The table below collects the surface energy and mean nearest-neighbour distance for 14 films that contain iron. Every value comes from a PET-OMat-S calculation carried out in UPET 0.3.1.

| crystal | crystal structure | film | surface energy (J/m²) | mean nearest-neighbour distance (Å) |
|---|---|---|---|---|
| Fe2PdPt(110) | Pmmm | 6.5 Å | 1.7 | 2.603 |
| FeCo2Pt3(010) | C2/m | 7.6 Å | 2.2 | 2.579 |
| FeSb2(010) | Pnnm | 9.8 Å | 0.9 | 2.562 |
| FeSn(10-11) | P6/mmm | 5.2 Å | 1.0 | 2.554 |
| Mn2FeGe(100) | Ama2 | 8.3 Å | 1.6 | 2.503 |
| FeNi(101) | P4/mmm | 12.1 Å | 2.1 | 2.486 |
| Al5Fe3(110) | P4/mmm | 8.3 Å | 1.8 | 2.467 |
| AlGaFe3(10-11) | R-3m | 8.3 Å | 1.7 | 2.443 |
| FeCo2Pd(110) | P4mm | 3.7 Å | 2.0 | 2.409 |
| HfFeSi(010) | Pnma | 5.9 Å | 2.4 | 2.404 |
| FeCo(100) | Cmmm | 9.7 Å | 2.7 | 2.402 |
| FeCoNi(100) | Imm2 | 5.0 Å | 2.4 | 2.401 |
| Fe3Ni2(0001) | R-3m | 4.0 Å | 2.3 | 2.341 |
| TiFeB2(100) | Pmn2_1 | 4.5 Å | 3.1 | 1.967 |

Among the crystals listed, the largest mean nearest-neighbour distance belongs to Fe2PdPt(110) (2.603 Å) and the smallest mean nearest-neighbour distance to TiFeB2(100) (1.967 Å). A higher surface energy mostly goes together with a smaller mean nearest-neighbour distance in this set, with some exceptions. Set against AlGaFe3(10-11), FeCo2Pt3(010) breaks the pattern: with 2.2 J/m² its surface energy is higher than the 1.7 J/m² of AlGaFe3(10-11), but with 2.579 Å its mean nearest-neighbour distance is larger than the 2.443 Å of AlGaFe3(10-11).